The table below lists the width of the top valence band, volume per atom and band gap of 12 crystals of two elements, calculated with PBE in the unnamed code.

<table>
<tr><th>crystal</th><th>structure</th><th>top valence band width (eV)</th><th>volume per atom (Å³)</th><th>band gap (eV)</th></tr>
<tr><td>KF</td><td>rock salt</td><td>0.31</td><td>19.9</td><td>6.0</td></tr>
<tr><td>Li3N</td><td>P6/mmm</td><td>1.04</td><td>11.1</td><td>1.1</td></tr>
<tr><td>BaO</td><td>rock salt</td><td>1.39</td><td>21.6</td><td>2.1</td></tr>
<tr><td>CdS</td><td>zinc blende</td><td>2.02</td><td>26.0</td><td>1.0</td></tr>
<tr><td>ZnTe</td><td>zinc blende</td><td>2.43</td><td>29.5</td><td>1.1</td></tr>
<tr><td>BeBr2</td><td>fluorite</td><td>2.72</td><td>22.7</td><td>0.2</td></tr>
<tr><td>TeO2</td><td>fluorite</td><td>3.12</td><td>13.0</td><td>0.8</td></tr>
<tr><td>PbS</td><td>rock salt</td><td>3.16</td><td>27.1</td><td>0.5</td></tr>
<tr><td>SnTe</td><td>rock salt</td><td>3.49</td><td>32.9</td><td>0.1</td></tr>
<tr><td>BAs</td><td>zinc blende</td><td>5.07</td><td>13.9</td><td>1.2</td></tr>
<tr><td>Be2C</td><td>Fm-3m</td><td>5.90</td><td>6.8</td><td>1.2</td></tr>
<tr><td>BN</td><td>zinc blende</td><td>6.45</td><td>6.0</td><td>4.5</td></tr>
</table>

At the two ends of the range in width of the top valence band are KF, with 0.31 eV, and BN, with 6.45 eV. Sorting the crystals by volume per atom does not bring out any consistent trend in the width of the top valence band.